### Films that contain oxygen: surface energy and mean nearest-neighbour distance

This table contains calculated surface energy and mean nearest-neighbour distance for 17 films that contain oxygen. Method: CHGNet 0.3.0. Program: the chgnet package.

```
crystal        crystal structure    film  surface energy (J/m²)  mean nearest-neighbour distance (Å)
ZnWO4(010)                  P2/c  11.4 Å                    0.3                                 1.90
Li2PdO2(010)                Immm   5.7 Å                    0.4                                 1.97
TiNbO4(100)                I-4m2   7.8 Å                    0.4                                 1.93
GeSnO4(100)                I-4m2   3.9 Å                    0.4                                 1.89
Hf2S3O(001)                 P2_1   6.6 Å                    0.5                                 2.24
InCuO2(11-20)               R-3m  10.1 Å                    0.5                                 1.91
HfNbO4(001)               I4_1/a   5.2 Å                    0.6                                 1.96
CoPdO2(11-20)               R-3m   7.2 Å                    0.6                                 1.92
Ti2O3(0001)                 R-3c   9.3 Å                    0.7                                 1.94
TiGeO4(001)               P2_1/c   7.4 Å                    0.8                                 1.86
SrSnO3(001)                 Pnma  11.6 Å                    0.9                                 2.14
MgZnO2(11-20)               P3m1   6.6 Å                    1.0                                 1.94
RuO2(001)                 rutile   7.7 Å                    1.2                                 1.90
VO2(001)                  rutile   4.3 Å                    1.2                                 1.82
ZrO2(100)               P4_2/nmc   5.4 Å                    1.3                                 2.07
HfO2(010)                 P2_1/c   7.7 Å                    1.8                                 2.02
MgTa2O6(001)            P4_2/mnm   4.6 Å                    2.2                                 1.87
```

A relation between surface energy and mean nearest-neighbour distance cannot be made out from these values. VO2(001) has the smallest mean nearest-neighbour distance in the table, at 1.82 Å. The largest mean nearest-neighbour distance, 2.24 Å, is found for Hf2S3O(001).